For this part of the work we calculated the density and mean nearest-neighbour distance of 8 crystals of space group P4/mmm, using PET-MAD-S 1.6+D3(BJ) as implemented in UPET, and the results are collected in the table below. The mean atomic mass depends only on the formula, so it is not an outcome of the calculations.

```
crystal    density (g/cm³)  mean nearest-neighbour distance (Å)  mean atomic mass (u)
NaLiH2                 1.2                                 2.19                   8.0
RbNaH2                 2.2                                 2.74                  27.6
Na4SeS                 2.4                                 2.83                  33.8
Rb4SeS                 3.1                                 3.37                  75.5
Rb2PdCl4               3.2                                 2.61                  59.9
Sr2SeS                 4.1                                 3.06                  71.6
CsRbBr2                4.3                                 3.60                  94.5
Ba2ZrHfO6              7.3                                 2.26                  64.0
```

The largest mean nearest-neighbour distance in the table belongs to CsRbBr2 (3.60 Å), and the smallest to NaLiH2 (2.19 Å). The table suggests that a larger mean nearest-neighbour distance goes, more often than not, with a higher mean atomic mass. Against this trend, RbNaH2 combines a larger mean nearest-neighbour distance than Ba2ZrHfO6 (2.74 Å versus 2.26 Å) with a mean atomic mass that is lower (27.6 u versus 64.0 u).